Table of lattice parameter a and density for crystals of space group P4_2/nmc

The lattice parameter a and density of 8 crystals of space group P4_2/nmc were calculated with PET-MAD-S 1.6+D3(BJ), using UPET, and are collected in the table.

| crystal | a (Å) | density (g/cm³) |
|---|---|---|
| SiS2 | 3.3609 | 2.5 |
| SnS2 | 3.7759 | 4.0 |
| TiO2 | 3.3572 | 4.5 |
| ZrO2 | 3.5905 | 6.1 |
| PbS2 | 4.0502 | 5.7 |
| HfO2 | 3.5697 | 10.6 |
| SnO2 | 3.5490 | 7.4 |
| HgBr2 | 4.1797 | 6.1 |

HfO2 has the highest density in the table (10.6 g/cm³) and SiS2 the lowest (2.5 g/cm³). No clear link between the density and the lattice parameter a can be seen here. Averaged over the 3 crystals that contain sulfur, the density is 4.1 g/cm³, against 6.9 g/cm³ for the rest. Along TiO2 4.5 g/cm³, ZrO2 6.1 g/cm³, HfO2 10.6 g/cm³, where one element moves down its group, the density rises throughout.